**Point defects in crystals that contain hafnium: density of states near the Fermi level and distance to the site's neighbours**

This memo covers 11 point defects in crystals that contain hafnium. For each, density of states near the Fermi level and distance to the site's neighbours were calculated with r2SCAN, using VASP.

\begin{tabular}{lrrrr}
\hline
crystal & crystal structure & defect & DOS within 0.4 eV of the Fermi level (states/eV per atom) & mean distance to neighbours (Å) \\
\hline
HfTeS & – & 8.33\% Br, sheet & 0.247 & 2.827 \\
HfAl2 & cubic Laves & 25\% Au & 0.584 & 2.615 \\
HfTaC2 & P4/mmm & 12.5\% N & 0.241 & 2.318 \\
Zr3HfTi2N6 & Amm2 & 16.7\% O & 0.366 & 2.290 \\
Hf2TeSe2S & – & 8.33\% Nb, sheet & 0.248 & 2.657 \\
Hf4C3N & Pm-3m & 25\% Y & 0.121 & 2.348 \\
HfZn2 & cubic Laves & 6.25\% Ta & 0.856 & 3.014 \\
HfWO5 & Pm & Cl-doped, cell of 28 atoms & 0.066 & 2.554 \\
Hf3CN2 & P6\_322 & 8.33\% Se & 0.240 & 2.492 \\
ZrHfN2 & P-6m2 & V-doped, cell of 36 atoms & 0.274 & 2.233 \\
Ca3Hf3Sn2C2 & P-4m2 & 8.33\% Ta & 0.429 & 2.416 \\
\hline
\end{tabular}

HfZn2 with 6.25% Ta has the largest distance to the site's neighbours in the table, at 3.014 Å. V-doped ZrHfN2 has the smallest, at 2.233 Å. There is no clear trend between the density of states near the Fermi level and the distance to the site's neighbours here. Grouped by whether they contain nitrogen: mean distance to the site's neighbours is 2.341 Å for the 4 that do and 2.629 Å for those that do not.